For 9 crystals of space group Immm, the volume per atom, lattice parameter b, transverse speed of sound and bulk modulus were computed with PBEsol using GPAW, and the results are given in the table.

```
crystal	volume per atom (Å³)	b (Å)	transverse speed of sound (km/s)	bulk modulus (GPa)
ScHfB4	9.8	5.417	5.598	234.64
Hf2GeSnO8	11.7	6.672	3.560	217.90
LuTa2AlO8	11.6	6.518	3.354	199.45
Ge3Se2S	20.6	5.490	3.047	68.94
Li9BiSb2	17.7	6.560	2.528	32.86
Sn3Se2S	25.3	5.880	2.316	57.53
Li9Bi2Sb	18.1	6.614	2.298	31.45
KC	25.2	5.965	2.124	21.74
Cs2PtS2	28.0	7.365	1.676	36.58
```

A higher transverse speed of sound tends to go with a higher bulk modulus, although the relation is not strict. Compared with Cs2PtS2, Li9Bi2Sb has a higher transverse speed of sound (2.298 km/s versus 1.676 km/s) but a lower bulk modulus (31.45 GPa versus 36.58 GPa), contrary to the general pattern. At 5.598 km/s, ScHfB4 has the highest transverse speed of sound in the table, and Cs2PtS2, at 1.676 km/s, has the lowest.